# Computed density of states near the Fermi level and work function for films that contain nickel

For 16 films that contain nickel, the density of states near the Fermi level and work function were calculated with LDA, using CP2K 2026.2, and are collected in the table. Structural relaxation had been carried out separately, with PBEsol, prior to these calculations.

```
crystal         crystal structure    film  DOS within 0.2 eV of the Fermi level (states/eV per atom)  work function (eV)
CoNiB2(100)                Pmn2_1   4.5 Å                                                      0.639                5.48
Ni2P(10-10)                 P-62m  15.1 Å                                                      0.580                5.13
NiCuSe2S2(110)               P2/m   8.7 Å                                                      0.595                5.04
ZrVNi4(100)                  C2/m   3.9 Å                                                      1.513                5.02
NiAs(010)                  Cmc2_1  16.2 Å                                                      0.516                4.95
AlNi(110)               CsCl type  14.2 Å                                                      0.497                4.87
NiCu(11-20)                  R-3m   7.4 Å                                                      1.208                4.86
Ni2Ge(10-10)             P6_3/mmc  10.3 Å                                                      0.639                4.83
CoNiSi4(100)                 Pmmn   3.8 Å                                                      0.445                4.83
TiNiS2(010)                  Imm2   5.6 Å                                                      1.099                4.81
NiSi2(111)               fluorite  15.6 Å                                                      0.323                4.66
NiGe(100)                    Pnma   8.0 Å                                                      0.563                4.65
Ni2SiGe(010)               Pmc2_1   5.6 Å                                                      0.653                4.50
MnNi2Sb(110)              Heusler   4.2 Å                                                      0.739                4.38
ZnAl4Ni(100)                 I422   9.1 Å                                                      0.417                4.20
MnNi2Ge(110)              Heusler   4.0 Å                                                      0.662                4.19
```

The work function ranges from 4.19 eV for MnNi2Ge(110) to 5.48 eV for CoNiB2(100). The density of states near the Fermi level and the work function do not appear to be related in any clear way here. Averaged over the 4 crystals that contain germanium, the work function is 4.54 eV. The remaining crystals average 4.85 eV.